The electronic permittivity, band gap, formation energy and static permittivity shown below for 6 crystals of space group P-43m were calculated with PBEsol, with every run done in VASP.

| crystal | electronic relative permittivity | band gap (eV) | formation energy (eV/atom) | static relative permittivity |
|---|---|---|---|---|
| Zr3TiO8 | 5.86 | 3.414 | -3.45 | 31 |
| Na3CaBiSe4 | 5.59 | 1.921 | -0.81 | 11 |
| NbCu3Te4 | 10.69 | 0.877 | -0.25 | 11 |
| GaB3N4 | 4.99 | 3.602 | -0.87 | 9 |
| VCu3S4 | 7.48 | 1.046 | -0.63 | 8 |
| RbK3Na4Te4 | 3.98 | 2.000 | -0.90 | 8 |

At the two ends of the band gap range stand GaB3N4, at the top with 3.602 eV, and NbCu3Te4, at the bottom with 0.877 eV. In this set, a higher formation energy generally comes with a smaller band gap, although the relation is not strict. The rule does not hold for every pair. Although GaB3N4 has the higher formation energy (-0.87 eV/atom, compared with -3.45 eV/atom for Zr3TiO8), its band gap of 3.602 eV is larger than the 3.414 eV of Zr3TiO8.